**Summary of density of states near the Fermi level, change in volume per atom and distance to the site's neighbours in point defects in crystals that contain molybdenum**

This table covers 10 point defects in crystals that contain molybdenum. Their density of states near the Fermi level, change in volume per atom and distance to the site's neighbours were calculated in Quantum ESPRESSO 7.5 at the PBEsol level.

| crystal | crystal structure | defect | DOS within 0.4 eV of the Fermi level (states/eV per atom) | change in volume (%) | mean distance to neighbours (Å) |
|---|---|---|---|---|---|
| MoSi4C5 | P3m1 | 5% N | 0.3 | -0.5 | 1.986 |
| MoC | WC type | 25% Mn | 0.3 | -5.5 | 2.117 |
| NbMoN2 | Pmm2 | 12.5% C | 0.3 | 0.4 | 2.190 |
| TiNbMo2N4 | P2/m | 25% W | 0.3 | 0.2 | 2.155 |
| MoN | P6_3mc | 4.17% S | 0.4 | 1.9 | 2.296 |
| WMo | Cmmm | 12.5% Nb | 0.5 | 0.7 | 2.738 |
| TiMo7 | Cmmm | Nb-doped, cell of 32 atoms | 0.5 | 0.5 | 2.718 |
| WMo2 | I4/mmm | Nb-doped, cell of 27 atoms | 0.6 | 0.4 | 2.734 |
| TaMo | CsCl type | Zr-doped, cell of 32 atoms | 0.7 | 0.5 | 2.799 |
| Ru6WMo | P-6m2 | 5.56% Ag | 0.9 | 0.8 | 2.738 |

In this set, the change in volume per atom is largest for MoN with 4.17% S (1.9 %) and smallest for MoC with 25% Mn (-5.5 %). As the distance to the site's neighbours rises, the change in volume per atom mostly rises too, though not in every case. Despite a distance to the site's neighbours of 2.799 Å, larger than the 2.296 Å of MoN with 4.17% S, Zr-doped TaMo has a change in volume per atom of 0.5 %, which is smaller than the 1.9 % of MoN with 4.17% S.